We calculated the mean nearest-neighbour distance and work function of 6 sheets that contain tellurium with LDA in the unnamed plane-wave code, and the table summarizes the results.

```
crystal       mean nearest-neighbour distance (Å)  work function (eV)
TiTe2                                      2.7202                 5.0
HfTe2                                      2.8373                 5.0
ZrHf3Sn4Te16                               2.8527                 5.4
ZrTe2                                      2.8588                 5.1
ZrSnTe4                                    2.8698                 5.4
InBiTe3                                    2.9412                 5.6
```

The mean nearest-neighbour distance and the work function tend to go together in this table: a larger mean nearest-neighbour distance usually comes with a larger work function. Compare ZrTe2 with ZrHf3Sn4Te16. Although ZrTe2 has the larger mean nearest-neighbour distance (2.8588 Å versus 2.8527 Å), its work function of 5.1 eV is smaller than the 5.4 eV of ZrHf3Sn4Te16.